Point defects in crystals that contain aluminium: defect formation energy, gap between filled and empty levels and maximum shift of a host atom

This table covers 8 point defects in crystals that contain aluminium. The defect formation energy, gap between filled and empty levels and maximum shift of a host atom shown for each were calculated with PBE, with the unnamed code as the code.

\begin{tabular}{lrrrrr}
\hline
crystal & crystal structure & defect & defect formation energy (eV) & gap between filled and empty levels (eV) & max. shift of a host atom (Å) \\
\hline
AlInBiAs & Pm & Bi-on-In antisite (site 1 of 2), cell of 32 atoms & 0.78 & 0.05 & 0.3 \\
AlGaGeO5 & Pc & Ge-on-Ga antisite (6-fold site), cell of 32 atoms & 2.32 & 0.00 & 0.1 \\
AlN & wurtzite & H interstitial, cell of 37 atoms & 2.86 & 0.11 & 0.0 \\
AlIn2N3 & P3m1 & N vacancy (site 6 of 6), cell of 47 atoms & 3.00 & 0.00 & 0.3 \\
Al3As2P & Imm2 & As vacancy, cell of 29 atoms & 4.03 & 0.02 & 0.5 \\
Al2O3 & Pbcn & Li interstitial, cell of 41 atoms & 5.45 & 0.00 & 0.3 \\
Al2InN3 & Cmc2\_1 & In vacancy, cell of 47 atoms & 5.67 & 0.12 & 0.2 \\
AlGa2N3 & Cm & Cu interstitial, cell of 37 atoms & 5.96 & 0.00 & 0.2 \\
\hline
\end{tabular}

For this set of crystals, knowing the maximum shift of a host atom tells us little about the gap between filled and empty levels.